# Crystals that contain strontium: minimum optical phonon frequency and formation energy

We calculated the minimum optical phonon frequency and formation energy of 10 crystals that contain strontium. The method was PBE+D3(BJ), and the program was CP2K 2026.2.

```
crystal	structure	min. optical phonon at Γ (cm⁻¹)	formation energy (eV/atom)
SrSi2	P6/mmm	-87.73	-0.3079
SrSnTe3	P6_3/mmc	-59.53	-0.5038
SrAu2	P6/mmm	51.58	-0.6549
SrSnSe3	P6_3/mmc	-77.56	-0.8056
SrCaPI	Pmm2	20.32	-1.1677
SrSeS	Cc	64.54	-1.4648
Sr4GeBr4	P-43m	35.50	-1.5300
SrGe2PbO6	P4/mmm	56.50	-1.7891
RbSrIBr2	P4/mmm	-36.64	-2.0537
SrCaGe2O6	P4/mmm	95.72	-2.2266
```

The formation energy of SrSi2 is the highest in this set, at -0.3079 eV/atom. At the other end, SrCaGe2O6 has a formation energy of -2.2266 eV/atom. Crystals with a higher minimum optical phonon frequency tend to have a lower formation energy. The trend is not strict. An example against the trend is SrAu2. Its minimum optical phonon frequency of 51.58 cm⁻¹ exceeds the -36.64 cm⁻¹ of RbSrIBr2. Its formation energy of -0.6549 eV/atom is nonetheless higher than that of RbSrIBr2, which is -2.0537 eV/atom. The 3 crystals that contain germanium have a mean formation energy of -1.8486 eV/atom. For the others, the mean is -0.9941 eV/atom.

A negative entry among the phonon frequencies marks an imaginary mode. Such a mode means that this form of the structure is not stable. The calculations do not establish that each crystal can be made. Some of the crystals exist only on paper.